This entry gives the calculated ionisation energy and mean nearest-neighbour distance for 14 films with (110) faces that contain nitrogen, obtained with r2SCAN in VASP.

```
crystal,crystal structure,film,ionisation energy (eV),mean nearest-neighbour distance (Å)
Ca2AuN(110),Cmcm,10.3 Å,2.51,2.45
ScInN2(110),P4/mmm,6.8 Å,3.84,2.25
Sc4InN5(110),I4/mmm,9.0 Å,3.94,2.21
ScAlN2(110),P4/mmm,19.3 Å,3.74,2.11
InN(110),zinc blende,5.3 Å,5.27,2.09
ScN(110),zinc blende,5.1 Å,3.57,2.04
GaN(110),rock salt,10.5 Å,4.88,2.04
TaNO(110),P2_1/c,10.5 Å,5.53,1.99
Al2Ga3N5(110),–,"8 Å, Al at the surface",4.66,1.99
HfMoN2O2(110),C2/m,3.7 Å,6.11,1.90
Al2InN3(110),Cmc2_1,9.8 Å,5.53,1.89
Mg3BN3(110),P4/mmm,8.7 Å,3.88,1.74
LiSi2N3(110),Cmc2_1,4.6 Å,5.40,1.72
BN(110),zinc blende,11.5 Å,6.89,1.53
```

In most pairs of crystals, the one with the higher ionisation energy has the smaller mean nearest-neighbour distance. Compared with Mg3BN3(110), InN(110) has a higher ionisation energy (5.27 eV against 3.88 eV) and still a mean nearest-neighbour distance that is larger (2.09 Å against 1.74 Å). Averaged over the 4 crystals that contain scandium, the ionisation energy is 3.77 eV. The remaining crystals average 5.07 eV. The table places BN(110) at the top in ionisation energy with 6.89 eV and Ca2AuN(110) at the bottom with 2.51 eV.